Here we collect 17 crystals of three elements. For each one the table gives the effective electron mass and minimum optical phonon frequency, calculated with vdW-DF-cx using SIESTA.

| crystal | structure | electron mass (mₑ) | min. optical phonon at Γ (cm⁻¹) |
|---|---|---|---|
| Sc2AlN3 | I-4m2 | 0.643 | 172.39 |
| LiAsBr4 | C2/m | 0.581 | 54.96 |
| CaSiF6 | Fm-3m | 0.570 | -88.73 |
| MgPbO2 | P4mm | 0.518 | 183.33 |
| CaAl2S4 | spinel | 0.493 | 116.23 |
| K5ICl4 | R-3m | 0.446 | 39.77 |
| Cd2I3Cl | R-3m | 0.421 | 42.62 |
| GeSnS2 | Cmc2_1 | 0.326 | -46.56 |
| GePbO2 | P4/nmm | 0.292 | 35.82 |
| ZrGeO4 | P-4m2 | 0.237 | -42.23 |
| Ag3SBr | R3 | 0.203 | 56.05 |
| Mg2PI | R3m | 0.188 | 42.68 |
| Al2SbAs | P-4m2 | 0.130 | 75.40 |
| MgSnN2 | I-42d | 0.127 | 164.34 |
| MgHgS2 | R3m | 0.107 | 46.22 |
| AlInAs2 | R3m | 0.042 | 53.95 |
| InAlSb2 | R3m | 0.028 | 36.74 |

Sc2AlN3 comes out on top in effective electron mass, at 0.643 mₑ, while InAlSb2 sits at the bottom with 0.028 mₑ. We do not see any clear link between effective electron mass and minimum optical phonon frequency for these crystals. LiAsBr4 and CaSiF6 have nearly the same effective electron mass (0.581 mₑ and 0.570 mₑ), but their minimum optical phonon frequency differs clearly: 54.96 cm⁻¹ against -88.73 cm⁻¹. Negative values in this phonon table are the usual way of writing imaginary frequencies. If you see one, the structure is not stable as it stands.